Below are the volume per atom, density of states near the Fermi level, density and net spin moment per atom of 7 crystals of two elements. These were computed, not measured. We used PBE+D2 as run in Quantum ESPRESSO.

```
crystal,structure,volume per atom (Å³),DOS within 0.2 eV of the Fermi level (states/eV per atom),density (g/cm³),net moment per atom (μB)
AlFe,CsCl type,11.52,1.064,6.0,0.34
NiPd,WC type,12.84,1.931,10.7,0.53
FePd,WC type,13.43,0.929,10.0,1.57
FeSe,NiAs type,15.28,1.092,7.3,1.10
MnS,rock salt,15.61,0.561,4.6,2.16
FeTe,NiAs type,18.28,0.983,8.3,0.97
Cr2Te3,R-3,24.76,0.303,6.5,1.21
```

MnS had the largest net spin moment per atom in the table, 2.16 μB. AlFe had the smallest, 0.34 μB. We saw a tendency in the table. Where the net spin moment per atom was larger, the density of states near the Fermi level was mostly lower. Compare NiPd with AlFe. The net spin moment per atom of NiPd was 0.53 μB, that of AlFe was 0.34 μB. The density of states near the Fermi level came to 1.931 states/eV per atom and 1.064 states/eV per atom. So the density of states near the Fermi level of NiPd was higher, against the tendency.